The following table gives the formation energy and elastic constant C13 for 9 crystals that contain nickel. The values are results of PET-OMat-S calculations run in UPET.

| crystal | formation energy (eV/atom) | C13 (GPa) |
|---|---|---|
| In2Ni3Pd (P-6m2) | -0.1120 | 69 |
| HfNiN2 (I4_1/amd) | -0.7784 | 125 |
| MnFe5CoNi (P4/mmm) | 0.0462 | 122 |
| NiTe (NiAs type) | -0.1894 | 65 |
| Ni2Pd (P-3m1) | 0.0611 | 116 |
| Al3Ni2Cu3 (P4mm) | -0.2213 | 114 |
| MnFe2Ni2 (P4/mmm) | -0.0169 | 123 |
| Ni2PdPt (R3m) | 0.0131 | 125 |
| Co3Ni2Si10 (R-3m) | -0.4335 | 113 |

For the crystals considered here, the formation energy and the elastic constant C13 vary largely independently of each other.